The substitution energy, distance to the site's neighbours and change in volume per atom of point defects in crystals that contain gallium

The following table gives calculated values for 8 point defects in crystals that contain gallium: the substitution energy, distance to the site's neighbours and change in volume per atom, obtained with PET-MAD-S 1.6 in UPET 0.3.1.

\begin{tabular}{lrrrrr}
\hline
crystal & crystal structure & defect & substitution energy (eV) & mean distance to neighbours (Å) & change in volume (\%) \\
\hline
AlGa2In2As5 & R3m & Pb-doped, cell of 30 atoms & 1.263 & 2.68 & 1.04 \\
Al4GaAs5 & Imm2 & S-doped, cell of 30 atoms & -0.548 & 2.48 & -0.49 \\
GaTe & rock salt & Si-doped, cell of 54 atoms & 0.929 & 2.89 & -0.18 \\
GaCuHg2S4 & I-4 & In-doped, cell of 32 atoms & -0.787 & 2.52 & 0.09 \\
Li2Ga2InAs & P3m1 & Ge-doped, cell of 36 atoms & 0.352 & 2.73 & 0.51 \\
GaSb & zinc blende & S-doped, cell of 32 atoms & -0.046 & 2.56 & -1.13 \\
GaAlAs2 & Cm & Se-doped, cell of 32 atoms & -0.305 & 2.56 & 0.55 \\
Ti4AlGa3 & Pmmm & Pb-doped, cell of 32 atoms & 1.549 & 2.90 & 2.28 \\
\hline
\end{tabular}

Of the crystals in the table, Pb-doped Ti4AlGa3 has the highest substitution energy (1.549 eV) and In-doped GaCuHg2S4 has the lowest substitution energy (-0.787 eV). As a tendency, a larger distance to the site's neighbours goes with a higher substitution energy. A few crystals may depart from it. Compare Si-doped GaTe with Pb-doped AlGa2In2As5: the distance to the site's neighbours is larger for Si-doped GaTe (2.89 Å) than for Pb-doped AlGa2In2As5 (2.68 Å), while the substitution energy of Si-doped GaTe (0.929 eV) is lower than that of Pb-doped AlGa2In2As5 (1.263 eV). This is an exception to the tendency. All defects are taken as neutral. Their energies refer to atoms exchanged with the pure elements.